## Films with (010) faces that contain nitrogen compared by minimum direct gap, electron affinity, mean nearest-neighbour distance and surface energy

For 10 films with (010) faces that contain nitrogen, the following table gives the minimum direct gap, electron affinity, mean nearest-neighbour distance and surface energy. All values were calculated with PBEsol, using VASP.

| crystal | crystal structure | film | minimum direct gap (eV) | electron affinity (eV) | mean nearest-neighbour distance (Å) | surface energy (J/m²) |
|---|---|---|---|---|---|---|
| YScInN3(010) | Imm2 | 7.0 Å | 1.4 | 2.786 | 2.275 | 1.06 |
| Sc2InN3(010) | Immm | 9.1 Å | 1.3 | 2.998 | 2.214 | 1.11 |
| ScAlGaN3(010) | Imm2 | 8.7 Å | 1.8 | 2.691 | 2.071 | 1.09 |
| Sr2CN2Cl2(010) | C2/m | 6.3 Å | 3.1 | 1.542 | 2.067 | 0.46 |
| ScAlN2(010) | Pmmn | 4.4 Å | 1.4 | 2.496 | 2.062 | 1.16 |
| AlGaInN3(010) | Cm | 9.8 Å | 1.2 | 4.096 | 1.911 | 1.74 |
| Ge2SnN4(010) | P2_1/m | 6.4 Å | 0.7 | 5.359 | 1.822 | 1.77 |
| AlBN2(010) | Pmc2_1 | 5.0 Å | 2.0 | 3.303 | 1.635 | 2.81 |
| B4PN3(010) | Cm | 3.9 Å | 0.7 | 4.973 | 1.501 | 1.95 |
| CaMgC2N4(010) | C2/m | 3.4 Å | 3.9 | 1.863 | 1.462 | 0.46 |

There is a tendency for electron affinity and minimum direct gap to run in opposite directions: a larger electron affinity generally comes with a smaller minimum direct gap. An exception is AlBN2(010): its electron affinity is larger than that of ScAlN2(010) (3.303 eV against 2.496 eV), yet its minimum direct gap is larger (2.0 eV against 1.4 eV). No crystal in the table exceeds Ge2SnN4(010) in electron affinity, which reaches 5.359 eV there, and none falls below Sr2CN2Cl2(010), at 1.542 eV.